### A comparison of bulk modulus, shear modulus and maximum zone-centre phonon frequency without LO shift among crystals that contain gallium

Here we give the bulk modulus, shear modulus and maximum zone-centre phonon frequency without LO shift for 12 crystals that contain gallium. These are calculated values, obtained with PBEsol in VASP 6.6.1.

| crystal | structure | bulk modulus (GPa) | shear modulus (GPa) | max. phonon at Γ, no LO shift (cm⁻¹) |
|---|---|---|---|---|
| BaGaSnH | P3m1 | 42 | 32.5 | 1173.38 |
| Al2Ga3Sb4As | Imm2 | 56 | 31.8 | 339.80 |
| GaInO3 | R-3 | 189 | 74.5 | 633.56 |
| GaAgHg2Te4 | I-4 | 45 | 15.7 | 198.61 |
| AlGaSbAs | I2_12_12_1 | 61 | 34.7 | 350.08 |
| GaHgSbTe | R3m | 46 | 21.1 | 206.69 |
| MgGaIn2 | I-4m2 | 48 | 9.7 | 181.02 |
| GaWBiO6 | P312 | 145 | 61.7 | 776.70 |
| Al2GaSb2As | Cm | 58 | 32.6 | 340.19 |
| Ga4InN5 | I-4 | 175 | 92.3 | 647.90 |
| Ga3P2N | P3m1 | 99 | 52.4 | 569.77 |
| Ga2InAs3 | P3m1 | 63 | 34.5 | 254.04 |

At the two ends of the bulk modulus range stand GaInO3, at the top with 189 GPa, and BaGaSnH, at the bottom with 42 GPa. Sorting the table by shear modulus shows the bulk modulus mostly increasing along with it. BaGaSnH goes against the trend when set beside MgGaIn2. Its shear modulus is higher, 32.5 GPa against 9.7 GPa, while its bulk modulus is lower, 42 GPa against 48 GPa.